For each of 8 crystals that contain oxygen, the workflow calculated the band gap and elastic constant C44 with LDA, using SIESTA 5.4.2. The results are collected in the following table. Band gaps calculated with LDA are usually smaller than measured ones.

| crystal | band gap (eV) | C44 (GPa) |
|---|---|---|
| ZnO (zinc blende) | 0.913 | 59.0 |
| Li2O (antifluorite) | 5.008 | 61.0 |
| ZnCdO2 (P3m1) | 0.000 | 18.2 |
| AlInO3 (R3m) | 2.296 | 109.8 |
| InAgO2 (R-3m) | 0.317 | 7.2 |
| GeO2 (Pa-3) | 1.012 | 167.3 |
| BaMoO3 (cubic perovskite) | 0.000 | 98.7 |
| IrO2 (rutile) | 0.000 | 116.4 |

The band gap gives little indication of the elastic constant C44 here, since the two do not follow each other in any clear way.